### Crystals of space group P4/mmm that contain aluminium: maximum zone-centre phonon frequency without LO shift, minimum optical phonon frequency and Fermi velocity

Below are maximum zone-centre phonon frequency without LO shift, minimum optical phonon frequency and Fermi velocity for 10 crystals of space group P4/mmm that contain aluminium. The values come from PBE calculations run in GPAW. The mean atomic mass is not a calculated result. It follows from the formula.

| crystal | max. phonon at Γ, no LO shift (cm⁻¹) | mean atomic mass (u) | min. optical phonon at Γ (cm⁻¹) | mean Fermi velocity (×10⁵ m/s) |
|---|---|---|---|---|
| Al3Cu | 281.19 | 36.12 | 87.18 | 10.125 |
| TiAl | 303.33 | 37.42 | 264.40 | 3.644 |
| Al2Cu | 339.42 | 39.17 | 132.40 | 10.586 |
| AlFeCo2 | 345.08 | 50.17 | 203.96 | 5.253 |
| Mn2ZnAl | 307.68 | 50.56 | 164.35 | 3.718 |
| VZn2Al | 327.12 | 52.17 | 158.61 | 4.305 |
| Al2CoMo | 360.96 | 52.21 | 133.09 | 3.808 |
| AlCu3 | 283.28 | 54.41 | 147.96 | 10.073 |
| LiAlAg2 | 355.59 | 62.42 | 82.67 | 12.126 |
| AlCo2Ir | 312.56 | 84.27 | 150.10 | 2.755 |

12.126 ×10⁵ m/s for LiAlAg2 is the highest Fermi velocity listed. The lowest is 2.755 ×10⁵ m/s, for AlCo2Ir. Crystals with a higher minimum optical phonon frequency mostly have a lower Fermi velocity. AlFeCo2 and AlCo2Ir go against this. AlFeCo2 has the higher minimum optical phonon frequency (203.96 cm⁻¹ against 150.10 cm⁻¹), yet its Fermi velocity is higher: 5.253 ×10⁵ m/s against 2.755 ×10⁵ m/s.